Calculated minimum optical phonon frequency, density, volume per atom and maximum zone-centre phonon frequency without LO shift for crystals of space group Ia-3

For 6 crystals of space group Ia-3, the minimum optical phonon frequency, density, volume per atom and maximum zone-centre phonon frequency without LO shift given below were calculated with PET-MAD-S 1.6 using UPET 0.3.1.

| crystal | min. optical phonon at Γ (cm⁻¹) | density (g/cm³) | volume per atom (Å³) | max. phonon at Γ, no LO shift (cm⁻¹) |
|---|---|---|---|---|
| Al | -120 | 1.94 | 23.0 | 384 |
| La2O3 | 70 | 5.95 | 18.2 | 504 |
| Lu2O3 | 77 | 9.58 | 13.8 | 594 |
| Ge | 80 | 5.69 | 21.2 | 248 |
| Sc2O3 | 161 | 3.86 | 11.9 | 648 |
| Si | 176 | 2.54 | 18.4 | 453 |

Crystals with a larger volume per atom mostly have a lower maximum zone-centre phonon frequency without LO shift. For Al and Ge, the volume per atom is 23.0 Å³ and 21.2 Å³, and the maximum zone-centre phonon frequency without LO shift is 384 cm⁻¹ and 248 cm⁻¹. Here the crystal with the larger volume per atom has the higher maximum zone-centre phonon frequency without LO shift, against the tendency. Averaged over the 3 crystals that contain oxygen, the volume per atom is 14.6 Å³. For the remaining crystals the mean is 20.9 Å³. The largest volume per atom belongs to Al, at 23.0 Å³. The smallest belongs to Sc2O3, at 11.9 Å³.

In the table of phonon frequencies, a negative value stands for an imaginary frequency. An imaginary frequency means that the structure is not stable in this form.